For 12 crystals of space group P3m1 that contain carbon, the formation energy and density of states near the Fermi level listed here come from calculations with r2SCAN, carried out in GPAW. The mean atomic mass listed in the table is not a result of the calculations. It follows directly from the chemical formula.

| crystal | formation energy (eV/atom) | mean atomic mass (u) | DOS within 0.2 eV of the Fermi level (states/eV per atom) |
|---|---|---|---|
| SnC5 | 1.18 | 29.8 | 0.140 |
| GeSn3C2 | 0.72 | 75.5 | 0.146 |
| TaSi2C3 | 0.52 | 45.5 | 0.439 |
| VBC2 | 0.36 | 21.4 | 0.308 |
| Si3Ge4C | 0.33 | 48.3 | 0.078 |
| Si3GeC2 | 0.21 | 30.2 | 0.158 |
| Ru2Mo2As3C | 0.11 | 78.9 | 0.899 |
| Ta2VMoC2 | -0.53 | 88.8 | 0.418 |
| TiTaMoC3 | -0.60 | 60.1 | 0.391 |
| Hf3TiAl2C2 | -0.78 | 82.7 | 0.301 |
| Zr3Hf3C4 | -0.88 | 85.7 | 0.213 |
| HfTaNbC3 | -0.88 | 81.4 | 0.258 |

- Broadly speaking, a higher mean atomic mass goes hand in hand with a lower formation energy in this table.
- The comparison between GeSn3C2 and Si3GeC2 breaks the pattern. The mean atomic mass is 75.5 u for GeSn3C2 and 30.2 u for Si3GeC2, but the formation energy of GeSn3C2, 0.72 eV/atom, is higher than the 0.21 eV/atom found for Si3GeC2.
- Among the 3 entries that contain hafnium, the mean formation energy is -0.85 eV/atom, while for the others it is 0.26 eV/atom.